**Minimum direct gaps in crystals that contain selenium**

Calculations with HSE06@PBE in GPAW 26.7.0 provide the minimum direct gaps of the 10 crystals that contain selenium compiled below. Structural relaxation preceded the calculations and was carried out with PBE+D3(BJ). Mean atomic masses were determined from the formulas and are not computed results.

| crystal | structure | minimum direct gap (eV) | mean atomic mass (u) |
|---|---|---|---|
| BiSbSe2I2 | Pmc2_1 | 2.08 | 124 |
| W2Mo2Te3Se5 | P3m1 | 1.64 | 111 |
| Sb2Se3 | Pnnm | 0.68 | 96 |
| CdSe | P3_221 | 1.16 | 96 |
| W4SeS7 | R3m | 2.07 | 87 |
| Y2Se3 | R-3m | 3.04 | 83 |
| Mo4TeSe4S3 | Pm | 1.56 | 77 |
| SnSeS | P1 | 1.67 | 77 |
| Sn3Se2S4 | P-3m1 | 1.59 | 71 |
| Ga2In2SeS3 | P3m1 | 1.60 | 68 |

No clear relation between mean atomic mass and minimum direct gap is apparent in this table. The minimum direct gap ranges from 0.68 eV for Sb2Se3 to 3.04 eV for Y2Se3.